Values of effective electron mass, effective hole mass and minimum direct gap are given for 14 crystals that contain oxygen. They were obtained from PBE+U calculations run in SIESTA.

```
crystal     structure  electron mass (mₑ)  hole mass (mₑ)  minimum direct gap (eV)
Ti2SnPb3O9       Cmm2                1.01           0.616                     2.13
MnHO2          P2_1/c                1.61           2.961                     1.78
HfTiPb2O6         R3m                0.30           0.582                     2.72
NbVO5              Cm                1.47           2.151                     2.19
ZrTiPb2O6        P4mm                0.32           0.564                     2.79
MgTiO3            R3c                1.76           1.800                     3.60
Si2GeSnO8        Immm                0.26           1.404                     1.64
ZrGeO4           Cmmm                0.32           1.727                     1.03
Zr2TiPb3O9       Amm2                0.33           0.579                     2.72
NbVO5          Pmn2_1                1.52           2.280                     2.12
Nb2O5            C2/m                0.63           1.942                     2.68
TiSiO4           Cmmm                0.87           1.652                     1.40
HfTiPb2O6        Amm2                0.30           0.559                     2.37
HfTiO4         Pmc2_1                1.66           3.247                     3.19
```

MgTiO3 has the largest effective electron mass in the table, 1.76 mₑ. The smallest is that of Si2GeSnO8, 0.26 mₑ. A larger effective hole mass mostly goes with a larger effective electron mass in these crystals. Counter to this, Si2GeSnO8 combines a larger effective hole mass than ZrTiPb2O6 (1.404 mₑ against 0.564 mₑ) with a smaller effective electron mass (0.26 mₑ against 0.32 mₑ).